Below are band gap, surface energy and ionisation energy of 17 films that contain aluminium. The values come from PBEsol calculations run in ABINIT 10.8.3.

| crystal | crystal structure | film | band gap (eV) | surface energy (J/m²) | ionisation energy (eV) |
|---|---|---|---|---|---|
| AlHO2(010) | Pnma | 4.3 Å | 3.9 | 1.86 | 8.5 |
| Al2O3(11-20) | R-3 | 9.6 Å | 3.7 | 1.93 | 7.4 |
| LiAlO2(11-20) | R-3m | 5.6 Å | 3.5 | 2.14 | 5.9 |
| AlN(001) | rock salt | 16.2 Å | 3.4 | 1.58 | 4.8 |
| AlGaO3(100) | C2/m | 11.8 Å | 3.2 | 0.56 | 7.2 |
| AlH3(010) | Pnnm | 11.0 Å | 2.7 | 0.52 | 6.2 |
| GaAl3N4(010) | Cm | 7.8 Å | 2.5 | 2.31 | 5.8 |
| GaAlN2(11-20) | P3m1 | 6.3 Å | 2.3 | 2.13 | 5.9 |
| LiAlS2(11-20) | P3m1 | 9.4 Å | 2.3 | 0.34 | 6.0 |
| Al4GaAsP4(010) | Cm | 3.9 Å | 2.0 | 0.76 | 5.9 |
| AlGa2P3(100) | Imm2 | 3.9 Å | 1.9 | 0.74 | 5.7 |
| Al2GaAs3(100) | I-4m2 | 4.0 Å | 1.7 | 0.64 | 5.5 |
| AlBN2(010) | Cm | 4.1 Å | 1.3 | 2.10 | 4.9 |
| InAlN2(11-20) | P3m1 | 6.6 Å | 1.0 | 1.51 | 5.4 |
| Al2GaP3(11-20) | P3m1 | 9.7 Å | 0.9 | 0.96 | 5.6 |
| AlBP2(11-20) | R3m | 7.0 Å | 0.7 | 0.82 | 5.4 |
| Al2AsP(11-20) | R3m | 5.9 Å | 0.3 | 0.94 | 5.5 |

Band gap and ionisation energy tend to rise together: where band gap is larger, ionisation energy is usually higher. AlN(001) and AlGa2P3(100) break the pattern. Band gap: 3.4 eV for AlN(001), 1.9 eV for AlGa2P3(100). Ionisation energy: 4.8 eV for AlN(001), 5.7 eV for AlGa2P3(100), so the ionisation energy of AlN(001) is lower. Likewise, AlBN2(010) does not follow the tendency when set against Al2AsP(11-20). Its band gap is larger (1.3 eV compared with 0.3 eV), and still its ionisation energy is lower (4.9 eV compared with 5.5 eV).